Point defects in crystals that contain copper: density of states near the Fermi level and defect formation energy

For 17 point defects in crystals that contain copper, the table reports the density of states near the Fermi level and defect formation energy, computed at the PBEsol level in Quantum ESPRESSO 7.5.

| crystal | crystal structure | defect | DOS within 0.4 eV of the Fermi level (states/eV per atom) | defect formation energy (eV) |
|---|---|---|---|---|
| ScZrCu2 | P4/mmm | Zr vacancy, cell of 31 atoms | 1.0 | 2.0 |
| Hf2Cu | I4/mmm | Hf-on-Cu antisite, cell of 27 atoms | 0.8 | 1.9 |
| HfTiCuSb3 | Pmm2 | Cu interstitial, cell of 25 atoms | 0.6 | 0.6 |
| Al4CuRu | I422 | Cu-on-Ru antisite, cell of 24 atoms | 0.5 | 1.2 |
| Al2NiCuPt | P3m1 | Pt vacancy, cell of 29 atoms | 0.5 | 2.5 |
| CuRh2Se4 | spinel | Se interstitial, cell of 29 atoms | 0.4 | 2.1 |
| Al2Ni3Cu3 | P-4m2 | Al vacancy, cell of 31 atoms | 0.4 | 3.0 |
| Al5Co2Cu2Pt | P4mm | Co vacancy (site 2 of 2), cell of 39 atoms | 0.4 | 1.1 |
| Cu3Pt | Cu3Au type | Cu-on-Pt antisite, cell of 32 atoms | 0.4 | −0.1 |
| Al3Ni2Cu | P4mm | Cu-on-Al antisite (next to 8 Al, 1 Cu and 5 Ni), cell of 24 atoms | 0.4 | 0.7 |
| Y2CuAuSb4 | P-4m2 | Cu-on-Y antisite, cell of 32 atoms | 0.3 | 3.9 |
| AlInCuO4 | R3m | O vacancy (next to 1 Cu and 3 In), cell of 27 atoms | 0.3 | 3.4 |
| Cu6AsP | P4/mmm | As-on-Cu antisite (next to 4 As and 8 Cu), cell of 32 atoms | 0.3 | 1.3 |
| Ga2CuSiN4 | P-6m2 | N vacancy (next to 3 Cu), cell of 31 atoms | 0.3 | −0.2 |
| Al5Cu4Ir | P4/m | Cu vacancy, cell of 29 atoms | 0.2 | 0.3 |
| MgCuSb | I-4m2 | Sb vacancy, −1.5% biaxial strain in the (001) plane, cell of 23 atoms | 0.2 | 2.6 |
| Ba2LaTaCu2O8 | P4/mmm | Ta-on-Cu antisite, cell of 28 atoms | 0.1 | −4.1 |

Within the present data, the defect formation energy gives little indication of the density of states near the Fermi level. The defect formation energy ranges from −4.1 eV for the Ta-on-Cu antisite in Ba2LaTaCu2O8 to 3.9 eV for the Cu-on-Y antisite in Y2CuAuSb4.